Densities of crystals that contain iodine

We calculate the densities of 6 crystals that contain iodine with PBEsol+SOC, running the unnamed code, and collect the results in this table. The mean atomic mass column needs only the formula of each crystal, not a calculation.

```
crystal    structure  mean atomic mass (u)  density (g/cm³)
PbI2       CdI2 type                 153.7              6.1
CuI           P4/nmm                  95.2              6.1
CuI      zinc blende                  95.2              6.0
AgI      zinc blende                 117.4              5.8
NaI        rock salt                  74.9              3.8
KI         rock salt                  83.0              3.2
```

Crystals with a higher density mostly have a higher mean atomic mass as well. CuI (P4/nmm) breaks the pattern relative to AgI. Its density is higher (6.1 g/cm³ against 5.8 g/cm³), while its mean atomic mass is lower (95.2 u against 117.4 u). AgI is less dense than CuI (P4/nmm) despite its heavier atoms. The reason is the volume per atom, 33.5 Å³ for AgI against 26.0 Å³ for CuI (P4/nmm). Nearly equal densities (6.1 g/cm³ for PbI2, 6.0 g/cm³ for CuI (zinc blende)) go with clearly different mean atomic masses (153.7 u and 95.2 u).